Table of substitution energy and density of states near the Fermi level for boron-doped crystals

The following 9 boron-doped crystals are shown with substitution energy and density of states near the Fermi level. The calculations used PBEsol and were run in Quantum ESPRESSO 7.5.

```
crystal	crystal structure	defect	substitution energy (eV)	DOS within 0.4 eV of the Fermi level (states/eV per atom)
Ge3C	P-4m2	B-doped, cell of 32 atoms	-1.449	0.1
Nb2MoN3	P-6m2	B-doped, cell of 24 atoms	0.496	0.2
TiTaCN	R3m	B-doped, cell of 28 atoms	0.580	0.3
TaNbC	P3m1	B-doped, cell of 27 atoms	0.729	0.4
WC	WC type	B-doped, −1.5% biaxial strain in the (0001) plane, cell of 36 atoms	0.880	0.2
NiSe2	Pa-3	B-doped, cell of 24 atoms	2.185	0.6
Hf3CN2	P2/m	B-doped, cell of 24 atoms	2.582	0.2
Zr2HfTiN2	Amm2	B-doped, cell of 24 atoms	2.864	0.5
LiAgOs2O6	R32	B-doped, cell of 40 atoms	3.553	0.5
```

Of these crystals, B-doped NiSe2 has the highest density of states near the Fermi level, at 0.6 states/eV per atom. B-doped Ge3C has the lowest density of states near the Fermi level, at 0.1 states/eV per atom. A higher density of states near the Fermi level goes with a higher substitution energy in most cases here. This does not hold for B-doped TaNbC and B-doped Hf3CN2. B-doped TaNbC has the higher density of states near the Fermi level of the two, 0.4 states/eV per atom against 0.2 states/eV per atom. Its substitution energy of 0.729 eV is lower than the 2.582 eV of B-doped Hf3CN2. B-doped TiTaCN against B-doped WC is a further exception. For B-doped TiTaCN the density of states near the Fermi level is 0.3 states/eV per atom, for B-doped WC it is 0.2 states/eV per atom, so B-doped TiTaCN has the higher density of states near the Fermi level. The substitution energy of B-doped TiTaCN is 0.580 eV, which is lower than 0.880 eV. The mean density of states near the Fermi level is 0.2 states/eV per atom for the 5 crystals that contain carbon and 0.5 states/eV per atom for the rest.